# Values of band gap and electron affinity in films with (110) faces

Calculated band gap and electron affinity (method HSE03, code VASP) are tabulated for 8 films with (110) faces. The structures used here come from an earlier relaxation with PBEsol.

| crystal | crystal structure | film | band gap (eV) | electron affinity (eV) |
|---|---|---|---|---|
| ZrHfO4(110) | I4_1/a | 5.4 Å | 4.069 | 1.9 |
| Pb2TeS(110) | P4/mmm | 6.3 Å | 1.154 | 3.4 |
| ZnSnSb2(110) | I-42d | 8.9 Å | 0.383 | 4.4 |
| TiSnS4(110) | Imma | 10.0 Å | 1.488 | 5.2 |
| ZnSiAs2(110) | I-42d | 4.0 Å | 1.640 | 4.2 |
| AlCuSe2(110) | I-42d | 3.9 Å | 3.255 | 3.1 |
| LiH(110) | rock salt | 12.6 Å | 3.717 | 1.1 |
| InP(110) | – | 8 Å, P at the surface | 1.800 | 3.7 |

In the table, LiH(110) has the smallest electron affinity, 1.1 eV, and TiSnS4(110) the largest, 5.2 eV. Across the table, the band gap largely falls as the electron affinity rises. ZnSiAs2(110) has a larger electron affinity than Pb2TeS(110), 4.2 eV against 3.4 eV, but a larger band gap, 1.640 eV against 1.154 eV. This runs against the trend.